### Comparison of films with (010) faces by ionisation energy, band gap, electron affinity and mean nearest-neighbour distance

We calculated the ionisation energy, band gap, electron affinity and mean nearest-neighbour distance for 10 films with (010) faces using r2SCAN in VASP, and the results are gathered in the table.

| crystal | crystal structure | film | ionisation energy (eV) | band gap (eV) | electron affinity (eV) | mean nearest-neighbour distance (Å) |
|---|---|---|---|---|---|---|
| TiGeO4(010) | Cmmm | 12.9 Å | 8.1 | 1.746 | 6.370 | 1.864 |
| RuAs4(010) | P2_1/c | 10.2 Å | 5.0 | 0.227 | 4.723 | 2.422 |
| GaIn2Sb3(010) | Imm2 | 6.8 Å | 4.7 | 0.223 | 4.454 | 2.748 |
| AlInBSb3(010) | Cm | 8.3 Å | 4.8 | 0.505 | 4.334 | 2.434 |
| Al2GaBi3(010) | Imm2 | 20.2 Å | 4.4 | 0.238 | 4.133 | 2.748 |
| InAlN2(010) | Pna2_1 | 16.6 Å | 5.7 | 1.737 | 3.983 | 1.930 |
| BiSI(010) | Pnma | 8.3 Å | 6.3 | 2.407 | 3.886 | 2.682 |
| Al2AsN(010) | Cm | 7.1 Å | 4.6 | 0.898 | 3.691 | 1.983 |
| ZrTiO4(010) | P2_1/m | 3.8 Å | 7.9 | 4.513 | 3.381 | 1.862 |
| ZrHfO4(010) | Pmmn | 3.5 Å | 6.4 | 4.174 | 2.250 | 1.984 |

The ionisation energy mostly follows the band gap. Crystals whose band gap is larger generally show a higher ionisation energy. Al2AsN(010) runs against this trend. Its band gap is larger than that of RuAs4(010) (0.898 eV against 0.227 eV), yet its ionisation energy is lower (4.6 eV against 5.0 eV). The same kind of exception appears for Al2GaBi3(010) and GaIn2Sb3(010). The band gap of Al2GaBi3(010) is larger (0.238 eV against 0.223 eV for GaIn2Sb3(010)), and still its ionisation energy is lower, with 4.4 eV compared with 4.7 eV. TiGeO4(010) and InAlN2(010) are almost equal in band gap, at 1.746 eV and 1.737 eV. In ionisation energy they are clearly apart, at 8.1 eV and 5.7 eV.